Calculations with PET-OMat-S in UPET gave the distance to the site's neighbours and change in volume per atom listed here for 8 point defects in crystals that contain oxygen.

| crystal | crystal structure | defect | mean distance to neighbours (Å) | change in volume (%) |
|---|---|---|---|---|
| RbYO2 | R-3m | Ca-doped, cell of 28 atoms | 2.43 | 0.70 |
| RuO2 | rutile | 12.5% Cd | 2.21 | 3.82 |
| TiZnO3 | R-3 | Sn-doped, cell of 40 atoms | 2.10 | 1.56 |
| Ba2ZrHfO6 | P4/mmm | Ni-doped, cell of 40 atoms | 2.08 | -1.47 |
| LiInO2 | I4_1/amd | 25% Ti | 2.06 | -1.83 |
| HfTiO4 | Cm | 6.25% N | 2.02 | 0.58 |
| KNaTaNbO6 | F-43m | W-doped, cell of 40 atoms | 1.97 | -0.53 |
| MgZn2CdO4 | Amm2 | Ga-doped, cell of 32 atoms | 1.90 | -1.88 |

A larger change in volume per atom is, as a rule, accompanied by a larger distance to the site's neighbours. Compare HfTiO4 with 6.25% N and Ni-doped Ba2ZrHfO6: the change in volume per atom is 0.58 % for HfTiO4 with 6.25% N and -1.47 % for Ni-doped Ba2ZrHfO6, while the distance to the site's neighbours is 2.02 Å and 2.08 Å. So the crystal with the larger change in volume per atom here has the smaller distance to the site's neighbours. The same holds for W-doped KNaTaNbO6 and LiInO2 with 25% Ti: although the change in volume per atom of W-doped KNaTaNbO6 is larger, at -0.53 % against -1.83 % for LiInO2 with 25% Ti, the distance to the site's neighbours of W-doped KNaTaNbO6 is smaller, at 1.97 Å against 2.06 Å. The largest distance to the site's neighbours in the table belongs to Ca-doped RbYO2, at 2.43 Å, and the smallest to Ga-doped MgZn2CdO4, at 1.90 Å.